The table lists the density, volume per atom and band gap of 15 crystals of space group R3c that contain selenium, calculated at the PBEsol level with VASP.

```
crystal	density (g/cm³)	volume per atom (Å³)	band gap (eV)
Li3BiSe3	5.08	21.8	2.031
K3NbSe4	3.48	31.4	1.696
Na3AsSe3	3.70	24.4	1.655
K3SbSe4	3.66	31.5	1.346
NaTaSe3	6.15	23.8	0.604
Ag3SeNO3	6.57	14.7	0.580
LiTaSe3	6.60	21.4	0.546
NaNbSe3	4.88	24.0	0.535
Ag3AsSe3	6.78	22.2	0.415
Cu3AsSe3	6.41	18.6	0.222
AlInSe3	5.55	22.7	0.193
AlGaSe3	5.33	20.8	0.185
ZnGeSe3	5.85	21.3	0.000
FeSbSe3	6.23	22.1	0.000
CdGeSe3	5.97	23.5	0.000
```

Of all entries, Ag3AsSe3 shows the highest density, 6.78 g/cm³, whereas the density of K3NbSe4, 3.48 g/cm³, is the lowest. In general, the volume per atom is smaller where the density is higher, although the relation is not strict. A counterexample is given by NaTaSe3 and Li3BiSe3. With a density of 6.15 g/cm³, NaTaSe3 exceeds Li3BiSe3 (5.08 g/cm³) in this respect, but its volume per atom, 23.8 Å³, is larger than the 21.8 Å³ found for Li3BiSe3. Density depends on both mean atomic mass and volume per atom. In the case of NaTaSe3 and Li3BiSe3, the larger volume per atom of NaTaSe3 is more than offset by its mean atomic mass of 88 u, compared with 67 u for Li3BiSe3, so that NaTaSe3 is the denser of the two.